Calculations with TPSS, performed in VASP, provide the mean nearest-neighbour distance, minimum direct gap and density of the 11 crystals that contain phosphorus shown below. As a quantity determined by the formula, the mean atomic mass is not among the calculated results.

| crystal | structure | mean nearest-neighbour distance (Å) | minimum direct gap (eV) | density (g/cm³) | mean atomic mass (u) |
|---|---|---|---|---|---|
| BaPbPI | Pmm2 | 2.9973 | 0.99 | 4.2 | 126 |
| AlInAsP | Pmm2 | 2.4675 | 1.13 | 4.2 | 62 |
| AlGa2As2P | I-4m2 | 2.4276 | 1.38 | 4.3 | 58 |
| GaInP2 | R3m | 2.4238 | 0.71 | 4.4 | 62 |
| AlInP2 | R3m | 2.4200 | 1.65 | 3.6 | 51 |
| Al5BiP4 | I-4 | 2.4133 | 1.51 | 3.4 | 47 |
| Ga3As2P | Imm2 | 2.4093 | 0.86 | 4.8 | 65 |
| Al3AsP2 | Imm2 | 2.3907 | 1.64 | 2.8 | 36 |
| AlP | zinc blende | 2.3776 | 3.49 | 2.3 | 29 |
| AlBP2 | R3m | 2.0890 | 1.63 | 2.6 | 25 |
| Al3P2N | Imm2 | 2.0717 | 0.43 | 2.6 | 26 |

Values of the mean nearest-neighbour distance extend from 2.9973 Å in the case of BaPbPI to 2.0717 Å in the case of Al3P2N. There is a general tendency for the mean nearest-neighbour distance to be larger when the mean atomic mass is higher. The tendency does not hold for Ga3As2P and AlGa2As2P: Ga3As2P has the higher mean atomic mass of the two, 65 u against 58 u, but its mean nearest-neighbour distance, 2.4093 Å, is smaller than that of AlGa2As2P, 2.4276 Å.